## Results for crystals of three elements: formation energy, volume per atom and net spin moment per atom

In the table, calculated values of the formation energy, volume per atom and net spin moment per atom are given for 9 crystals of three elements. The calculations were performed with VASP at the PBE level.

| crystal | structure | formation energy (eV/atom) | volume per atom (Å³) | net moment per atom (μB) |
|---|---|---|---|---|
| VGa2Ni9 | P4/mmm | -0.30 | 11.31 | 0.0 |
| TaMn4Mo | P6_3/mmc | -0.11 | 12.76 | 0.1 |
| Ca4Fe3C5 | C2/m | 0.00 | 16.04 | 0.4 |
| Mn3Cr20P6 | Fm-3m | -0.14 | 12.04 | 0.1 |
| K7CrSb4 | Pmn2_1 | -0.27 | 39.15 | 0.1 |
| BaMnSi | P2_13 | -0.05 | 26.01 | 1.1 |
| Lu3Mn9Ni2 | Immm | 0.00 | 14.78 | 0.1 |
| Ti6Ni16Si7 | Fm-3m | -0.70 | 12.01 | 0.0 |
| V8Mn15B6 | Fm-3m | -0.24 | 10.54 | 0.0 |

Crystals with a higher formation energy tend to have a larger net spin moment per atom as well. Lu3Mn9Ni2 goes against this: its formation energy is higher than that of BaMnSi (0.00 eV/atom against -0.05 eV/atom), yet its net spin moment per atom is smaller (0.1 μB against 1.1 μB).